This table holds maximum atomic spin moments of 11 crystals of space group P2_1/c that contain oxygen. None of it is measured. I calculated everything with r2SCAN in VASP 6.6.1. All structures had been relaxed with PBE+U first. The mean atomic mass column comes straight from the formula.

```
crystal      max. spin moment of an atom (μB)  mean atomic mass (u)
Ca2MnReO6                                4.37                    42
K2Mn2O3                                  4.36                    34
Fe2Co2Bi2O9                              4.05                    53
Co2SiO4                                  2.71                    30
Ca2CoReO6                                2.52                    42
V2BeO4                                   1.82                    25
Ca2NiOsO6                                1.61                    43
Y2MgVO6                                  0.97                    35
Rb6V2O7                                  0.87                    48
Cs6V2O7                                  0.87                    67
K6V2O7                                   0.86                    30
```

I find no clear relation between the mean atomic mass and the maximum atomic spin moment in this table. Averaged over the 5 crystals that contain vanadium, the maximum atomic spin moment is 1.08 μB. For the others it is 3.27 μB. These results say nothing about whether each crystal can actually be made, and some have never left paper.